## Computed elastic constant C13 and density of crystals of three elements

Below are the elastic constant C13 and density of 7 crystals of three elements. Every value was computed with PET-MAD-S 1.6 using UPET.

| crystal | structure | C13 (GPa) | density (g/cm³) |
|---|---|---|---|
| SrMgSi | P-6m2 | 15.17 | 2.8 |
| Sc2InN3 | P-3m1 | 88.46 | 5.8 |
| In3Sb2P | I-4m2 | 38.86 | 5.4 |
| Ta4MoC5 | R-3m | 202.03 | 13.3 |
| Cd2PbF6 | I4/mmm | 66.49 | 7.0 |
| HfV4C3 | P6_3/mmc | 95.70 | 7.7 |
| CdSnAs2 | I-42d | 44.88 | 5.6 |

Of all the entries, Ta4MoC5 comes out with the highest density (13.3 g/cm³) and SrMgSi with the lowest density (2.8 g/cm³). Broadly speaking, crystals whose density is higher mostly have a higher elastic constant C13 too. One exception is Cd2PbF6 against Sc2InN3: Cd2PbF6 has the higher density (7.0 g/cm³ against 5.8 g/cm³), yet its elastic constant C13 is lower, at 66.49 GPa compared with 88.46 GPa.